## Crystals that contain nickel: calculated density of states near the Fermi level and formation energy

For 9 crystals that contain nickel, the table reports density of states near the Fermi level and formation energy as obtained from calculations with rVV10. These calculations were carried out in the unnamed plane-wave code. The mean atomic mass is not a calculated result. It follows directly from the chemical formula.

```
crystal     structure  mean atomic mass (u)  DOS within 0.2 eV of the Fermi level (states/eV per atom)  formation energy (eV/atom)
NiO2         fluorite                    30                                                       0.84                       −0.44
NiSe2        P6_3/mmc                    72                                                       0.63                       −0.09
Ni2Pb2Te5       P-3m1                   130                                                       0.59                       −0.15
TaNiTe2Se2      P-6m2                   109                                                       0.58                       −0.38
NiSe2       CdI2 type                    72                                                       0.51                       −0.26
NiSbS3           C2/m                    55                                                       0.49                       −0.22
NiCuAgSn         Pmmm                    87                                                       0.48                        0.06
FeNi2Br5Cl       P3m1                    68                                                       0.43                       −0.69
Al2Ni       CdI2 type                    38                                                       0.42                       −0.31
```

Of the crystals listed, NiO2 has the highest density of states near the Fermi level, at 0.84 states/eV per atom. The lowest density of states near the Fermi level belongs to Al2Ni, at 0.42 states/eV per atom. The mean atomic mass and the density of states near the Fermi level do not appear to be related in any clear way in these data.